### Calculated c-axis Drude plasma energy and elastic constant C11 for crystals of two elements

The following c-axis Drude plasma energy and elastic constant C11 of 8 crystals of two elements were calculated with VASP at the PBEsol level.

```
crystal  structure  c-axis Drude plasma energy (eV)  C11 (GPa)
CdAg     CsCl type                             9.22        101
NiPd       WC type                             6.06        299
NiRu5        P-6m2                             5.95        573
SrPd5       P6/mmm                             5.42        185
Hf2Ge       I4/mcm                             5.19        262
Ru2Ge3      I4/mmm                             3.90        198
TiFe     CsCl type                             3.78        418
NaBi        P4/mmm                             3.22         82
```

The elastic constant C11 ranges from 82 GPa for NaBi to 573 GPa for NiRu5. No clear link between c-axis Drude plasma energy and elastic constant C11 appears among these crystals. The c-axis Drude plasma energy barely separates NiPd (6.06 eV) from NiRu5 (5.95 eV). The elastic constant C11 does: 299 GPa against 573 GPa.